# Log entry, crystals of space group P6/mmm: density of states near the Fermi level, lattice parameter c, density and formation energy

This table holds the density of states near the Fermi level, lattice parameter c, density and formation energy for 8 crystals of space group P6/mmm. None of it is measured: the numbers were computed with PW91, using Quantum ESPRESSO.

\begin{tabular}{lrrrr}
\hline
crystal & DOS within 0.2 eV of the Fermi level (states/eV per atom) & c (Å) & density (g/cm³) & formation energy (eV/atom) \\
\hline
BaAs2 & 0.491 & 4.6617 & 5.5 & -0.778 \\
LaPd2 & 0.600 & 3.8246 & 8.5 & -0.755 \\
LaGa2 & 0.539 & 4.4560 & 6.4 & -0.705 \\
BaSb2 & 0.584 & 4.7216 & 5.7 & -0.666 \\
BaSi2 & 0.642 & 5.0530 & 4.2 & -0.337 \\
LaCu2 & 0.624 & 3.8438 & 7.1 & -0.245 \\
LaRu2 & 1.165 & 4.5294 & 8.3 & 0.000 \\
BaC2 & 0.269 & 4.7919 & 7.1 & 1.285 \\
\hline
\end{tabular}

If you sort by lattice parameter c, you will see the density fall as the lattice parameter c rises for most of the crystals, though not for every one. An exception to watch for is BaC2. Its lattice parameter c of 4.7919 Å is above the 4.6617 Å of BaAs2, and still its density (7.1 g/cm³) is higher than that of BaAs2 (5.5 g/cm³). Split the table in two: the 4 crystals that contain lanthanum average 7.6 g/cm³ in density, and the rest average 5.6 g/cm³.